**Computed volumes per atom for a set of crystals of space group P-42_1m**

This table gives calculated volumes per atom for 11 crystals of space group P-42_1m. The method is PET-OMat-S, and the program is UPET. No calculation enters the mean atomic mass, which is fixed by the formula of each crystal.

```
crystal     volume per atom (Å³)  mean atomic mass (u)
VAlO4                      10.00                  23.7
VCrO4                      10.30                  27.8
GeSnO4                     11.16                  42.6
Li2GePbS4                  22.69                  52.7
ZrHfO4                     12.89                  55.6
Cu3Se2                     17.66                  69.7
BaLi2SnSe4                 30.71                  73.2
Ag3Se2                     23.72                  96.3
YAgTe2                     29.89                 113.0
AgInTe2                    29.88                 119.5
Au3Se2                     23.30                 149.8
```

Of all entries, BaLi2SnSe4 shows the largest volume per atom and VAlO4 the smallest volume per atom. In general, the mean atomic mass is higher where the volume per atom is larger, though not in every case. BaLi2SnSe4 and Au3Se2 go against the tendency. With 30.71 Å³ against 23.30 Å³, the volume per atom of BaLi2SnSe4 is larger, while its mean atomic mass, 73.2 u, is lower than that of Au3Se2, 149.8 u.